Data: bulk modulus and shear modulus of crystals of space group Pm

The following 10 crystals of space group Pm are listed with their bulk modulus and shear modulus, as calculated in UPET with PET-OMAD-S. Mean atomic mass is fixed by the formula and is not a calculated quantity.

| crystal | mean atomic mass (u) | bulk modulus (GPa) | shear modulus (GPa) |
|---|---|---|---|
| Al2GaB5N8 | 18 | 272.69 | 171.90 |
| Si7SnC8 | 26 | 200.98 | 152.64 |
| ZrTiV2Si4 | 44 | 156.43 | 98.12 |
| AlGaIn6N8 | 56 | 141.21 | 56.19 |
| HfTi2NbSi8 | 49 | 137.84 | 92.88 |
| ZrTi2NbSi8 | 42 | 136.08 | 93.47 |
| Al4GaIn5As6P4 | 66 | 64.07 | 30.60 |
| AlGa3SbAs2P | 67 | 62.92 | 34.48 |
| Cd6Sn2TeSe7 | 100 | 59.30 | 25.72 |
| Mg4CuBi2Sb3 | 94 | 31.63 | 6.50 |

Shear modulus ranges from 6.50 GPa for Mg4CuBi2Sb3 to 171.90 GPa for Al2GaB5N8. Shear modulus and mean atomic mass tend to move in opposite directions: where shear modulus is higher, mean atomic mass is mostly lower. One exception: ZrTiV2Si4, with shear modulus 98.12 GPa, has a mean atomic mass of 44 u, while ZrTi2NbSi8, with shear modulus 93.47 GPa, has 42 u. So ZrTiV2Si4 has the higher shear modulus but its mean atomic mass is higher. The mean shear modulus is 109.28 GPa among the 4 crystals that contain silicon and 54.23 GPa among the others.